Below are the lattice parameter a, density of states near the Fermi level and Fermi velocity of 9 crystals of the CdI2 type. They were calculated with PBE+D3(BJ). The program was the unnamed code.

```
crystal   a (Å)  DOS within 0.2 eV of the Fermi level (states/eV per atom)  mean Fermi velocity (×10⁵ m/s)
TiS2     3.3598                                                        0.2                            3.32
MoS2     3.1745                                                        0.4                            3.85
TaS2     3.3297                                                        0.5                            5.48
IrS2     3.5091                                                        0.5                            4.28
NbS2     3.3224                                                        0.5                            4.78
TiCl2    3.2437                                                        0.7                            2.83
VS2      3.1403                                                        0.7                            3.41
FeSe2    3.4054                                                        1.0                            1.95
CuCl2    3.4965                                                        1.2                            1.31
```

Sorting these crystals by Fermi velocity gives no clear pattern in the lattice parameter a. In the series VS2 3.1403 Å, NbS2 3.3224 Å, TaS2 3.3297 Å, one element is replaced by the next one down its group. The lattice parameter a increases with each step.